Values of change in volume per atom and density of states near the Fermi level for a set of point defects in crystals that contain aluminium

For 7 point defects in crystals that contain aluminium, I calculated the change in volume per atom and density of states near the Fermi level with r2SCAN in the unnamed plane-wave code, and the results are in the table below.

```
crystal,crystal structure,defect,change in volume (%),DOS within 0.4 eV of the Fermi level (states/eV per atom)
Al2NiO4,spinel,"Sb-doped, cell of 28 atoms",5.1,0.17
AlIn5Sb4N2,Pm,10% Ge,-0.7,0.18
TaAl3,I4/mmm,"As-doped, cell of 36 atoms",0.2,0.24
Al5FeCu4,P4/mmm,"Co-doped, cell of 40 atoms",0.0,0.25
Ti5Al2C3,R-3m,"Ge-doped, cell of 40 atoms",-0.5,0.32
Al2Cu,I4/mcm,12.5% Ta,4.2,0.35
AlPt3,I4/mcm,"Pd-doped, cell of 32 atoms",-0.1,0.49
```

Sb-doped Al2NiO4 has the largest change in volume per atom in the table, at 5.1 %, and AlIn5Sb4N2 with 10% Ge the smallest, at -0.7 %. No clear link shows up between the density of states near the Fermi level and the change in volume per atom in this set.